**Table of maximum atomic orbital moment and maximum atomic spin moment for crystals of four elements**

We calculate the maximum atomic orbital moment and maximum atomic spin moment of 9 crystals of four elements. We use r2SCAN+SOC and run the calculations in VASP. The table below shows the results. All structures are first relaxed with r2SCAN. Only then do we compute the values. We list the mean atomic mass for comparison. It comes from the formula, not from the calculations.

| crystal | structure | max. orbital moment of an atom (μB) | mean atomic mass (u) | max. spin moment of an atom (μB) |
|---|---|---|---|---|
| ZnCuSn2O6 | R3 | 0.078 | 46.2 | 0.67 |
| TaFePb2O6 | P4/mmm | 0.027 | 74.7 | 4.08 |
| MnCoAuGe | F-43m | 0.052 | 95.9 | 4.00 |
| Sr2YFeO6 | Fm-3m | 0.002 | 41.6 | 2.57 |
| MnAlSbS | R3m | 0.002 | 58.9 | 4.45 |
| TaFePb2O6 | Pmm2 | 0.013 | 74.7 | 4.12 |
| Sr2TaFeO6 | P4/mmm | 0.032 | 50.8 | 3.99 |
| V2CoNi2Si4 | P3m1 | 0.016 | 43.4 | 0.78 |
| MnCoRhGe | F-43m | 0.033 | 72.4 | 3.59 |

The maximum atomic spin moment of MnAlSbS is 4.45 μB. This is the largest value here. The smallest value belongs to ZnCuSn2O6, at 0.67 μB. As a rule, a larger maximum atomic spin moment comes with a higher mean atomic mass. The rule is a tendency, not a law. MnCoAuGe has a maximum atomic spin moment of 4.00 μB and a mean atomic mass of 95.9 u. MnAlSbS has a larger maximum atomic spin moment, 4.45 μB. Its mean atomic mass, 58.9 u, is nonetheless lower. This pair goes against the trend. We see the same break with Sr2YFeO6 and ZnCuSn2O6. For Sr2YFeO6, the maximum atomic spin moment is 2.57 μB and the mean atomic mass is 41.6 u. For ZnCuSn2O6, the maximum atomic spin moment is 0.67 μB and the mean atomic mass is 46.2 u. So Sr2YFeO6 has the larger maximum atomic spin moment, yet its mean atomic mass is lower. Group the crystals. Those that contain tantalum (3 of them) average 4.06 μB in maximum atomic spin moment. The remaining ones average 2.68 μB.